# Crystals of two elements: volume per atom, density and c-axis Drude plasma energy

In the following table, 18 crystals of two elements are compared by their volume per atom, density and c-axis Drude plasma energy. These values come from calculations with r2SCAN in VASP.

```
crystal         volume per atom (Å³)  density (g/cm³)  c-axis Drude plasma energy (eV)
AlB2 (P6/mmm)                  8.431            3.191                            10.48
NbB2 (P6/mmm)                  9.345            6.784                             8.89
LiCu (P4/mmm)                 12.565            4.658                             7.30
ZrF2 (I4/mmm)                 12.678            5.642                             5.08
Cu2Pt (I4/mmm)                12.802           13.930                             6.75
AlCu (P4/mmm)                 12.943            5.807                             8.72
CuAu (P4/mmm)                 14.556           14.860                             8.47
TaP2 (P6/mmm)                 14.619            9.197                             9.75
PdPt (P4/mmm)                 15.109           16.568                             7.33
TiAl2 (I4/mmm)                15.961            3.531                             4.34
TaPt2 (I4/mmm)                16.203           19.509                             4.36
AuPt (P4/mmm)                 16.368           19.887                             6.58
AgAu5 (R32)                   17.554           17.228                             7.87
GaAu (P4/nmm)                 17.587           12.590                             6.84
Au5Sn (R32)                   18.423           16.578                             5.94
In2Rh (P4/mmm)                21.202            8.681                             4.79
LaRu2 (P6/mmm)                22.781            8.286                             2.56
CsO2 (I4/mmm)                 23.058            3.958                             2.35
```

In most cases, a crystal with a larger volume per atom has a lower c-axis Drude plasma energy. AgAu5 departs from this tendency: its volume per atom is larger than that of ZrF2 (17.554 Å³ against 12.678 Å³), yet its c-axis Drude plasma energy is higher (7.87 eV against 5.08 eV). The c-axis Drude plasma energy ranges from 2.35 eV for CsO2 up to 10.48 eV for AlB2.